Here we compare 21 point defects in crystals that contain nitrogen by their distance to the site's neighbours and change in volume per atom. All values come from calculations with r2SCAN in VASP.

```
crystal      crystal structure                                             defect  mean distance to neighbours (Å)  change in volume (%)
TiTaCN                     R3m                                            14.3% O                             2.29                   0.4
Al3Ga2InN6                  Cm                          C-doped, cell of 36 atoms                             2.04                   0.6
Si3N4                   P6_3/m                                           16.7% In                             2.04                   8.9
Zr4TiCN4                  Immm                                              25% O                             2.33                   0.3
ScN                  rock salt                                             25% Zr                             2.26                   1.0
TaNO                    P2_1/c                                            12.5% S                             2.35                   5.0
GaB4N5                     R3m                                              20% C                             1.59                   0.6
KLiSnN2                  P-4m2                                             25% In                             2.16                   1.4
Hf4CN3                    Cmmm                         Ta-doped, cell of 32 atoms                             2.26                  -0.5
AlIn3AsN3                   Pm  16.7% Sn, +2.4% biaxial strain in the (100) plane                             2.17                   0.6
SiGe5N8                     Pm                                             10% Sb                             2.03                   2.5
Ga3InN4                    R3m                                            6.25% C                             2.07                   0.4
In6As5N                   P31m                         Al-doped, cell of 36 atoms                             1.89                  -1.5
Sc4InN5                   R-3m                                           8.33% Hf                             2.23                  -0.1
InN                   wurtzite                                            12.5% O                             2.23                   1.4
YInN2                    P-3m1                                            16.7% O                             2.46                   1.2
Ga4PN3                   P-43m                         Se-doped, cell of 32 atoms                             2.44                   4.7
Si5GeN8                     Pm                                            6.25% C                             1.84                   1.3
Nb2CN                     Imm2                                              25% B                             2.27                   1.4
Al3Ga2In3N8                 Pm                                            12.5% C                             2.05                   2.0
Ti2AlN                P6_3/mmc                                             25% Pb                             3.08                  20.2
```

The distance to the site's neighbours does not follow the change in volume per atom in any clear way here. Of all entries, Ti2AlN with 25% Pb has the largest distance to the site's neighbours, at 3.08 Å, and GaB4N5 with 20% C the smallest distance to the site's neighbours, at 1.59 Å.